**Computed defect formation energy, gap between filled and empty levels and maximum atomic spin moment for point defects in crystals that contain magnesium**

We calculated the defect formation energy, gap between filled and empty levels and maximum atomic spin moment of 10 point defects in crystals that contain magnesium with PBE, running the calculations in GPAW. The table gathers the results.

| crystal | crystal structure | defect | defect formation energy (eV) | gap between filled and empty levels (eV) | max. spin moment of an atom (μB) |
|---|---|---|---|---|---|
| MgO | wurtzite | Mg vacancy, cell of 35 atoms | 8.518 | 0.000 | 0.230 |
| MgZnF4 | Cmmm | Zn vacancy, −2% biaxial strain in the (001) plane, cell of 23 atoms | 8.436 | 0.000 | 0.300 |
| Mg5ZnO6 | P2/m | Mg vacancy (site 2 of 3), cell of 23 atoms | 8.044 | 0.000 | 0.159 |
| Mg3ZnO4 | R-3m | Mg vacancy (site 1 of 2), cell of 31 atoms | 7.511 | 0.000 | 0.178 |
| RbMgF3 | cubic perovskite | Rb vacancy, cell of 34 atoms | 6.281 | 0.000 | 0.045 |
| MgZnO2 | Pmn2_1 | Zn vacancy, +0.8% biaxial strain in the (001) plane, cell of 31 atoms | 5.725 | 0.000 | 0.205 |
| Mg3Zn2CdO6 | Cm | Zn vacancy (site 1 of 2), cell of 35 atoms | 5.556 | 0.053 | 0.229 |
| Mg5Zn2O7 | C2/m | Zn vacancy, cell of 27 atoms | 4.657 | 0.000 | 0.191 |
| MgSiP2 | I-42d | Si-on-P antisite, cell of 32 atoms | 2.143 | 0.430 | 0.188 |
| MgF2 | P4_2/mnm | F vacancy, +1.5% biaxial strain in the (001) plane, cell of 23 atoms | 1.467 | 0.480 | 0.039 |

For defect formation energy, the table runs from 1.467 eV for the F vacancy in MgF2 up to 8.518 eV for the Mg vacancy in MgO. As a rough rule, crystals with a higher defect formation energy tend to have a smaller gap between filled and empty levels. Not every pair follows this rule. The Zn vacancy in Mg3Zn2CdO6 has a higher defect formation energy than the Zn vacancy in Mg5Zn2O7 (5.556 eV against 4.657 eV), yet its gap between filled and empty levels is larger: 0.053 eV against 0.000 eV. These are neutral defects. Their energies are for exchanging atoms with the pure elements.